Calculated values of net spin moment per atom and formation energy for crystals that contain copper

The net spin moment per atom and formation energy shown in the table for 13 crystals that contain copper are not measured but computed, using PBE as implemented in VASP 6.6.1. Mean atomic mass is included for comparison, but it comes from the formula and not from the calculations.

| crystal | net moment per atom (μB) | mean atomic mass (u) | formation energy (eV/atom) |
|---|---|---|---|
| BaMnCu9As4 (C2/m) | 0.245 | 71 | -0.164 |
| CrCuF4 (Cmmm) | 0.500 | 32 | -2.043 |
| ZnCd2CuO4 (P3m1) | 0.081 | 52 | -0.896 |
| Y5VCu5 (Cmcm) | 0.000 | 74 | -0.138 |
| Co3Ni2CuRh2 (Fmm2) | 1.036 | 70 | 0.079 |
| V2CuSi4 (Cmcm) | 0.000 | 40 | -0.313 |
| Ba2CrCuF8 (Fmmm) | 0.380 | 45 | -2.909 |
| Ca5NiCu4 (P2_1/m) | 0.001 | 51 | -0.153 |
| Mn2CuBiTe4 (Cm) | 1.249 | 112 | -0.064 |
| NiCu2Te3 (P-6m2) | 0.038 | 95 | 0.009 |
| MnCuSb (I-4m2) | 0.000 | 80 | 0.086 |
| Co2Ni2Cu3Pd (Pmm2) | 0.569 | 67 | 0.049 |
| Mn3In10Cu (P6_3/mmc) | 0.000 | 98 | 0.134 |

Comparing the net spin moment per atom with the formation energy across the table, we find no consistent pattern connecting them.